### Computed elastic constant C33 and mean nearest-neighbour distance of crystals that contain indium

The table below lists the elastic constant C33 and mean nearest-neighbour distance of 6 crystals that contain indium. All values were calculated with AM05 in SIESTA.

| crystal | structure | C33 (GPa) | mean nearest-neighbour distance (Å) |
|---|---|---|---|
| InN | wurtzite | 191.49 | 2.1716 |
| LiInSe | P4/mmm | 117.66 | 2.6760 |
| GaIn2Sb3 | P3m1 | 85.38 | 2.7558 |
| Rb2GaInSe4 | I-42m | 73.54 | 2.7382 |
| Rb2ScInSe4 | I-42m | 68.89 | 2.8206 |
| NaIn2 | P6/mmm | 31.26 | 3.1094 |

NaIn2 came out with the largest mean nearest-neighbour distance, 3.1094 Å, and InN with the smallest mean nearest-neighbour distance, 2.1716 Å. Crystals with a higher elastic constant C33 tended to have a smaller mean nearest-neighbour distance. An exception to this was GaIn2Sb3: its elastic constant C33 (85.38 GPa) was higher than that of Rb2GaInSe4 (73.54 GPa), but its mean nearest-neighbour distance (2.7558 Å) was larger than that of Rb2GaInSe4 (2.7382 Å).